**Crystals of space group Cm that contain sulfur compared by band gaps**

The table lists the band gaps of 12 crystals of space group Cm that contain sulfur, calculated with LDA (VWN) in FLEUR MaX-R8.1. PBE+D3(BJ) provides the relaxed crystal structures that these calculations start from. The calculations do not produce the mean atomic mass. It follows from the formula.

| crystal | mean atomic mass (u) | band gap (eV) |
|---|---|---|
| Mo2SeS3 | 61.2 | 0.659 |
| ZnSnS2 | 62.1 | 0.947 |
| ReMoS4 | 68.4 | 0.000 |
| Sn2SeS3 | 68.8 | 0.791 |
| HfTiSe2S2 | 74.7 | 0.000 |
| TaWS4 | 82.2 | 0.000 |
| WMoSe2S2 | 83.6 | 0.810 |
| ReMoSe2S2 | 84.0 | 0.000 |
| W2SeS3 | 90.5 | 0.802 |
| WMoSe3S | 91.5 | 0.722 |
| W2Se3S | 106.1 | 0.819 |
| ScBi2SbTe3S3 | 106.4 | 0.599 |

Compare Sn2SeS3 and W2SeS3: the band gap is 0.791 eV and 0.802 eV, nearly equal, while the mean atomic mass is 68.8 u and 90.5 u. We find no clear pattern between the band gap and the mean atomic mass in these crystals. These calculations leave open whether every crystal here can be made. Some of them exist only on paper.